**Table of mean nearest-neighbour distance, formation energy and density for crystals of space group Fm-3m**

The table lists mean nearest-neighbour distance, formation energy and density for 12 crystals of space group Fm-3m, calculated with SevenNet-l3i5 in SevenNet. Unlike the other quantities, the mean atomic mass requires no calculation beyond the formula.

```
crystal    mean nearest-neighbour distance (Å)  mean atomic mass (u)  formation energy (eV/atom)  density (g/cm³)
La2ScAlO6                                2.082                  44.6                       -3.34            6.084
SrCaHf2O6                                2.232                  58.1                       -3.31            6.881
Sr2ZrHfO6                                2.248                  54.1                       -3.28            6.199
Ba2YTaO6                                 2.240                  64.1                       -3.16            6.823
Ba2ScNbO6                                2.225                  50.9                       -3.07            5.832
Ba2YNbO6                                 2.250                  55.2                       -3.04            5.843
Ba2LaNbO6                                2.275                  60.2                       -2.96            5.917
Sr2HfSnO6                                2.233                  56.8                       -2.79            6.723
CaZrTi2O6                                2.101                  32.3                       -2.69            4.588
CaTi2SnO6                                2.121                  35.1                       -2.62            4.840
RbKZn2F6                                 2.251                  36.9                       -2.59            4.269
Li3In                                    2.876                  33.9                       -0.26            3.075
```

Where the mean atomic mass is higher, the density is mostly higher as well. Against the trend, Ba2YNbO6, although its mean atomic mass (55.2 u) is higher than that of La2ScAlO6 (44.6 u), has a density of 5.843 g/cm³, which is lower than the 6.084 g/cm³ of La2ScAlO6.

That Ba2YNbO6 is less dense than La2ScAlO6 despite heavier atoms is due to the volume per atom, which is 15.7 Å³ in Ba2YNbO6 and 12.2 Å³ in La2ScAlO6. A further exception is Ba2LaNbO6: its mean atomic mass is higher than that of Sr2ZrHfO6 (60.2 u against 54.1 u), yet its density is lower (5.917 g/cm³ against 6.199 g/cm³). For Ba2LaNbO6 the volume per atom is 16.9 Å³, for Sr2ZrHfO6 it is 14.5 Å³. This difference outweighs the higher mean atomic mass of Ba2LaNbO6 and makes Ba2LaNbO6 the less dense crystal. The density is highest for SrCaHf2O6 (6.881 g/cm³) and lowest for Li3In (3.075 g/cm³). The calculations say nothing about whether all of these crystals can be prepared. Some are purely hypothetical.